Band gaps of crystals of space group I4/mmm

For 12 crystals of space group I4/mmm, the band gaps were calculated with HSE06@PBE using GPAW 26.7.0, and the results are given below. The crystal structures were relaxed beforehand with r2SCAN. The mean atomic mass is taken from the formula rather than from the calculations.

\begin{tabular}{lrr}
\hline
crystal & band gap (eV) & mean atomic mass (u) \\
\hline
Cs2AgAuCl6 & 1.5 & 78.34 \\
Hf2N2O & 3.1 & 80.20 \\
Ba2PbO4 & 2.4 & 77.98 \\
Sr2HfO4 & 5.5 & 59.68 \\
MgC2 & 2.8 & 16.11 \\
SrS2 & 2.6 & 50.58 \\
BaO2 & 3.9 & 56.44 \\
RbAgO & 3.0 & 69.78 \\
Na2HgS2 & 2.5 & 62.14 \\
K4Br2O & 2.5 & 47.46 \\
Li2PdH4 & 2.3 & 17.76 \\
Cs2AgBiI4Br2 & 1.6 & 125.01 \\
\hline
\end{tabular}

Sorting the crystals by band gap reveals no clear pattern in the mean atomic mass. The band gap is largest for Sr2HfO4 (5.5 eV) and smallest for Cs2AgAuCl6 (1.5 eV). Of the crystals, 6 contain oxygen. Their mean band gap is 3.4 eV, compared with 2.2 eV for the remainder.